## Results for crystals that contain ruthenium: Fermi velocity, formation energy and volume per atom

We calculate the Fermi velocity, formation energy and volume per atom of 8 crystals that contain ruthenium with SCAN in GPAW 26.7.0, and the table below gives the results.

```
crystal	structure	mean Fermi velocity (×10⁵ m/s)	formation energy (eV/atom)	volume per atom (Å³)
AlRu	CsCl type	5.90	-0.837	13.13
GaRu	CsCl type	5.18	-0.346	13.31
RhRu	R-3m	6.56	0.064	13.56
IrRu	WC type	5.68	-0.037	13.56
RuMoGe	P-6m2	5.56	-0.205	14.32
TaPtRu2	Heusler	3.08	-0.118	14.88
TiTaRu2	Heusler	3.47	-0.682	14.93
TaRu	CsCl type	3.52	-0.346	15.49
```

RhRu has the highest Fermi velocity in the table, 6.56 ×10⁵ m/s, and TaPtRu2 has the lowest Fermi velocity, 3.08 ×10⁵ m/s. Sorting the rows by Fermi velocity shows that the volume per atom mostly drops along the way, so a higher Fermi velocity tends to mean a smaller volume per atom. TaRu and TaPtRu2 go against this tendency. The Fermi velocity of TaRu is higher (3.52 ×10⁵ m/s against 3.08 ×10⁵ m/s), yet its volume per atom is larger (15.49 Å³ against 14.88 Å³). The 3 crystals that contain tantalum have a mean Fermi velocity of 3.36 ×10⁵ m/s, the others one of 5.78 ×10⁵ m/s.